### Poisson's ratio, lattice parameter c, longitudinal speed of sound and Young's modulus: results for crystals with the wurtzite structure

The table below lists Poisson's ratio, lattice parameter c, longitudinal speed of sound and Young's modulus for 8 crystals with the wurtzite structure, calculated with MACE-MPA-0 in MACE.

\begin{tabular}{lrrrr}
\hline
crystal & Poisson's ratio & c (Å) & longitudinal speed of sound (km/s) & Young's modulus (GPa) \\
\hline
GaSb & 0.273 & 7.135 & 4.0 & 68 \\
PaN & 0.360 & 6.385 & 3.7 & 88 \\
CdS & 0.369 & 6.878 & 3.9 & 40 \\
AlP & 0.297 & 6.383 & 8.0 & 112 \\
GaAs & 0.292 & 6.661 & 4.6 & 82 \\
GaP & 0.279 & 6.392 & 5.9 & 108 \\
HgO & 0.458 & 6.018 & 3.1 & 20 \\
GaN & 0.230 & 5.250 & 7.0 & 251 \\
\hline
\end{tabular}

The highest Young's modulus in the table belongs to GaN at 251 GPa, the lowest to HgO at 20 GPa. In most pairs of crystals, the one with the higher longitudinal speed of sound also has the higher Young's modulus.

GaSb and PaN run against this tendency. GaSb has the higher longitudinal speed of sound, 4.0 km/s against 3.7 km/s, yet its Young's modulus is lower: 68 GPa against 88 GPa. The 4 crystals that contain gallium have a mean Young's modulus of 127 GPa. The others average 65 GPa.